Calculations with PBE in VASP 6.6.1 gave the Debye temperature and longitudinal speed of sound of 18 crystals of two elements shown in the table.

\begin{tabular}{lrrr}
\hline
crystal & structure & elastic Debye temperature (K) & longitudinal speed of sound (km/s) \\
\hline
ZnTe & P6\_422 & 229.4 & 3.69 \\
ZnO & wurtzite & 397.6 & 5.81 \\
TaW3 & P2/m & 342.3 & 4.93 \\
WO3 & P4/nmm & 500.9 & 6.42 \\
YAl2 & cubic Laves & 472.1 & 6.41 \\
HgTe & wurtzite & 132.0 & 2.63 \\
Ni3Sb & Cu3Au type & 363.1 & 5.12 \\
NiIr3 & Cu3Au type & 391.0 & 5.14 \\
Mg3Al & Cu3Au type & 413.6 & 6.20 \\
HgSe & zinc blende & 145.1 & 2.85 \\
Fe5Ni & Cmmm & 443.1 & 5.87 \\
BaS & rock salt & 249.6 & 4.22 \\
GeSn & P3m1 & 227.8 & 3.80 \\
Si5Ge3 & P-43m & 483.9 & 6.70 \\
Ag2S & Cmcm & 138.5 & 2.43 \\
Si9Sn & R3m & 495.2 & 7.16 \\
FeSi2 & P4/mmm & 709.8 & 8.38 \\
TiPt3 & Cu3Au type & 339.6 & 4.73 \\
\hline
\end{tabular}

Among the crystals listed, Debye temperature is highest for FeSi2 and lowest for HgTe, with 709.8 K and 132.0 K respectively. The data show a general tendency for Debye temperature to increase as longitudinal speed of sound increases. One exception: longitudinal speed of sound is 2.63 km/s for HgTe and 2.43 km/s for Ag2S, while Debye temperature is 132.0 K for HgTe and 138.5 K for Ag2S, so the Debye temperature of HgTe is lower despite its higher longitudinal speed of sound.